**Electron affinity, band gap and ionisation energy of single layers**

This table holds calculated electron affinity, band gap and ionisation energy for 8 single layers. The method is RPBE, the program Quantum ESPRESSO 7.5. Before these calculations, all structures had been relaxed with PBEsol.

```
crystal	electron affinity (eV)	band gap (eV)	ionisation energy (eV)
PbSb2Te4	4.09	0.82	4.91
GaInS2	4.08	2.23	6.31
GaS	3.60	2.64	6.23
ZrHf2S6	5.07	1.21	6.28
SnSb2Te4	4.03	0.63	4.66
GeSb2Te4	3.92	0.76	4.68
Bi2Se3	4.85	0.98	5.84
InS	4.26	2.09	6.35
```

The band gap ranges from 0.63 eV for SnSb2Te4 to 2.64 eV for GaS. Crystals with a larger band gap mostly have a higher ionisation energy as well. Compare GaS with InS: band gap 2.64 eV against 2.09 eV, ionisation energy 6.23 eV against 6.35 eV. The band gap of GaS is larger, and still its ionisation energy is lower. The 4 crystals that contain sulfur have a mean band gap of 2.04 eV, the others one of 0.80 eV.